**Calculated density of states near the Fermi level and mean nearest-neighbour distance of crystals of space group Fm-3m**

The density of states near the Fermi level and mean nearest-neighbour distance below were calculated for 11 crystals of space group Fm-3m with PBE, using ABINIT. The mean atomic mass is not a calculated result. It follows from the formula.

| crystal | mean atomic mass (u) | DOS within 0.2 eV of the Fermi level (states/eV per atom) | mean nearest-neighbour distance (Å) |
|---|---|---|---|
| NbSnPb2O6 | 72 | 0.422 | 2.2070 |
| ZrNbPb2O6 | 69 | 0.405 | 2.2130 |
| CoCu3 | 62 | 1.472 | 2.4827 |
| Cu3Pt | 96 | 0.330 | 2.5675 |
| Os3Si | 150 | 1.404 | 2.6390 |
| Mo3Si | 79 | 0.717 | 2.6844 |
| YAl3 | 42 | 0.609 | 2.9647 |
| ZnPb3 | 172 | 0.490 | 3.3437 |
| GaPb3 | 173 | 0.636 | 3.3717 |
| InPb3 | 184 | 0.629 | 3.4303 |
| TlPb3 | 206 | 0.615 | 3.4627 |

The mean nearest-neighbour distance does not follow the density of states near the Fermi level in any clear way. Replacing one element by its heavier group neighbours lowers the density of states near the Fermi level each time: GaPb3 0.636 states/eV per atom, InPb3 0.629 states/eV per atom, TlPb3 0.615 states/eV per atom. Density of states near the Fermi level ranges from 0.330 states/eV per atom for Cu3Pt to 1.472 states/eV per atom for CoCu3.